# Poisson's ratio, transverse speed of sound and density calculated for crystals of two elements

For this part of the report, 9 crystals of two elements were calculated with PET-OMAD-S in UPET, and their Poisson's ratio, transverse speed of sound and density are given in the table.

```
crystal,structure,Poisson's ratio,transverse speed of sound (km/s),density (g/cm³)
LiF,rock salt,0.23,4.6,2.687
Zn2Pd3,I4/mmm,0.36,2.2,10.788
LiIr,WC type,0.32,2.2,12.592
YNb,WC type,0.42,1.4,6.690
FeSi,CsCl type,0.28,4.3,6.830
GaSb,wurtzite,0.27,2.2,5.579
ZrCd3,I4/mmm,0.34,1.9,8.701
Ag4Au,R-3m,0.36,1.8,12.530
CuIr3,P-6m2,0.29,2.8,19.606
```

At the top end, the Poisson's ratio of YNb was 0.42. At the bottom end was LiF, with a Poisson's ratio of 0.23. I found that a higher transverse speed of sound usually went together with a lower Poisson's ratio. The trend was broken by CuIr3 and GaSb: although the transverse speed of sound of CuIr3 (2.8 km/s) was higher than that of GaSb (2.2 km/s), its Poisson's ratio (0.29) was higher than that of GaSb (0.27).